### Computed density, band gap and mean nearest-neighbour distance of selected crystals that contain phosphorus

For 11 crystals that contain phosphorus, the density, band gap and mean nearest-neighbour distance were calculated with HSE06 using the unnamed code, and the results are collected in the table below. Note the mean atomic mass column: it comes straight from the formula rather than from the calculations.

| crystal | mean atomic mass (u) | density (g/cm³) | band gap (eV) | mean nearest-neighbour distance (Å) |
|---|---|---|---|---|
| Ta2V2Si4As3P (I4mm) | 69.32 | 7.823 | 0.00 | 2.529 |
| WP2 (Cmc2_1) | 81.93 | 9.364 | 0.00 | 2.258 |
| In5Sb3P2 (R3m) | 100.13 | 5.335 | 0.00 | 2.667 |
| InHgPSe (R3m) | 106.34 | 6.460 | 0.59 | 2.541 |
| AlGa3Sb3P (Pmm2) | 79.05 | 4.927 | 0.78 | 2.565 |
| Al5Sb3P2 (R3m) | 56.21 | 3.648 | 1.04 | 2.490 |
| In4AsP3 (P3m1) | 78.39 | 4.938 | 1.05 | 2.569 |
| ZnInPTe (R3m) | 84.69 | 5.162 | 1.24 | 2.484 |
| Ga2CuPSeS (C222_1) | 57.50 | 4.665 | 1.46 | 2.343 |
| Al3BAs2P2 (Fmm2) | 37.94 | 3.300 | 1.59 | 2.179 |
| Ba4P2O (Cmce) | 89.61 | 4.695 | 1.62 | 2.875 |

There is a general tendency for the density to fall as the band gap rises: a larger band gap mostly goes with a lower density. Compare ZnInPTe with AlGa3Sb3P: ZnInPTe has the larger band gap (1.24 eV against 0.78 eV) but the higher density (5.162 g/cm³ against 4.927 g/cm³).